**Density, lattice parameter a and lattice parameter b for crystals of space group F222 that contain silicon**

The calculations covered 6 crystals of space group F222 that contain silicon. They were done in VASP with BEEF-vdW. The table records the density, lattice parameter a and lattice parameter b for each.

| crystal | density (g/cm³) | a (Å) | b (Å) |
|---|---|---|---|
| TiNbSi2Ge2 | 6.18 | 4.94 | 8.52 |
| TiWSi2Ge2 | 8.09 | 4.83 | 8.64 |
| TiNbSi4 | 4.88 | 4.81 | 8.30 |
| TiTaSi4 | 6.59 | 4.80 | 8.30 |
| TiMoSi4 | 5.15 | 4.68 | 8.25 |
| TiWSi4 | 6.91 | 4.68 | 8.27 |

We saw a tendency in the table. Where the lattice parameter b was larger, the lattice parameter a was mostly larger too. TiWSi2Ge2 went against this. Its lattice parameter b was larger than that of TiNbSi2Ge2 (8.64 Å against 8.52 Å). Yet its lattice parameter a was smaller: 4.83 Å against 4.94 Å.